For 12 crystals of space group R-3m we calculated the net spin moment per atom and band gap on the k-point mesh with r2SCAN in VASP 6.6.1, and the results are in the table below. Before these calculations, all structures were relaxed with PBE+U. Gaps under 0.1 eV are given as zero. The mean atomic mass is not a calculated result. It follows directly from the formula.

| crystal | net moment per atom (μB) | mean atomic mass (u) | gap on the k-point mesh (eV) |
|---|---|---|---|
| Li2Cr3NiO8 | 0.571 | 25.47 | 0.00 |
| Li3MgNi4O8 | 0.312 | 25.49 | 0.00 |
| Na4VNi3O8 | 0.313 | 27.94 | 0.00 |
| Li2V3SbO8 | 0.000 | 29.75 | 0.74 |
| CaVCo3O8 | 0.000 | 30.45 | 0.28 |
| Li4Mn3BiO8 | 0.826 | 33.10 | 0.00 |
| K4CdFe3F12 | 0.199 | 33.22 | 0.00 |
| Li2Co3BiO8 | 0.000 | 37.69 | 0.95 |
| Mn3CrAg2O8 | 0.928 | 40.04 | 0.00 |
| Cs2Mn3CuF12 | 0.737 | 40.12 | 0.00 |
| Cr3Ag2SbO8 | 0.000 | 44.39 | 0.90 |
| Co2Re6PbO18 | 0.058 | 64.09 | 0.00 |

There is a rough trend that the band gap on the k-point mesh is smaller where the net spin moment per atom is larger. Looking at the 3 crystals that contain manganese, their net spin moment per atom averages 0.830 μB. The other crystals average 0.161 μB.